Data for crystals of three elements: calculated minimum direct gaps

We calculated the minimum direct gaps of 8 crystals of three elements with WC. The calculations were run in GPAW 26.7.0, and the results are collected in the table below. Before these calculations, the structures had been relaxed with another method, PBE. The mean atomic mass is given from the formula of each crystal. No calculation of the structure enters it.

| crystal | structure | mean atomic mass (u) | minimum direct gap (eV) |
|---|---|---|---|
| Mg4Te3Se | P3m1 | 69.9 | 1.862 |
| Ga2AsP | Pmc2_1 | 61.3 | 0.771 |
| NbGaC2 | P6_3mc | 46.7 | 0.909 |
| K4ZnP2 | R-3m | 40.5 | 0.967 |
| Sc3TaO7 | Cmmm | 38.9 | 2.645 |
| HfSi2O6 | C222 | 36.7 | 5.292 |
| Sc3InO6 | Cm | 34.6 | 3.432 |
| Zn2P2O7 | C2/m | 27.7 | 4.054 |

The mean atomic mass and the minimum direct gap tend to run in opposite directions here. Where the mean atomic mass is higher, the minimum direct gap is mostly smaller. Compare Mg4Te3Se with NbGaC2: the mean atomic mass of Mg4Te3Se is higher (69.9 u against 46.7 u), while its minimum direct gap is larger (1.862 eV against 0.909 eV). This runs against the tendency. Among these crystals the minimum direct gap is largest for HfSi2O6 and smallest for Ga2AsP, with values of 5.292 eV and 0.771 eV.